In the table I have put together the minimum direct gap and ionisation energy of 11 films that contain phosphorus. I calculated every value myself in GPAW at the r2SCAN+D3(BJ) level. All structures were taken from an earlier relaxation with PBE.

\begin{tabular}{lrrrr}
\hline
crystal & crystal structure & film & minimum direct gap (eV) & ionisation energy (eV) \\
\hline
Al3AsP2(100) & Pmn2\_1 & 3.9 Å & 2.71 & 6.2 \\
Al2GaP3(100) & I-4m2 & 7.8 Å & 2.07 & 5.9 \\
AlB2AsP2(11-20) & P3m1 & 3.5 Å & 1.84 & 5.9 \\
GaInAsP(11-20) & P3m1 & 4.1 Å & 2.20 & 5.8 \\
AlGa4P5(100) & Imm2 & 7.8 Å & 1.64 & 5.7 \\
B6P(0001) & R-3m & 7.9 Å & 1.52 & 5.7 \\
ZnGeP2(110) & I-42d & 9.7 Å & 1.33 & 5.6 \\
Al2Ga3As3P2(100) & Imm2 & 8.0 Å & 1.54 & 5.6 \\
Al5Ga5As6P4(11-20) & – & 10 Å, P at the surface & 1.37 & 5.5 \\
Al2GaP2N(100) & I-4m2 & 7.3 Å & 1.26 & 5.2 \\
Ga3Sb2P(100) & I-4m2 & 4.2 Å & 0.84 & 5.0 \\
\hline
\end{tabular}

Of all the crystals in the table, Al3AsP2(100) has the largest minimum direct gap (2.71 eV) and Ga3Sb2P(100) the smallest (0.84 eV). When I compared the minimum direct gap with the ionisation energy, a larger minimum direct gap was most of the time linked to a higher ionisation energy. An example that breaks the pattern is GaInAsP(11-20) compared with AlB2AsP2(11-20). Its minimum direct gap (2.20 eV) is larger than that of AlB2AsP2(11-20) (1.84 eV), and still its ionisation energy (5.8 eV) is lower than the 5.9 eV of AlB2AsP2(11-20). I split the table into the 5 crystals that contain arsenic and the rest. The first group has a mean minimum direct gap of 1.93 eV, the second one of 1.44 eV.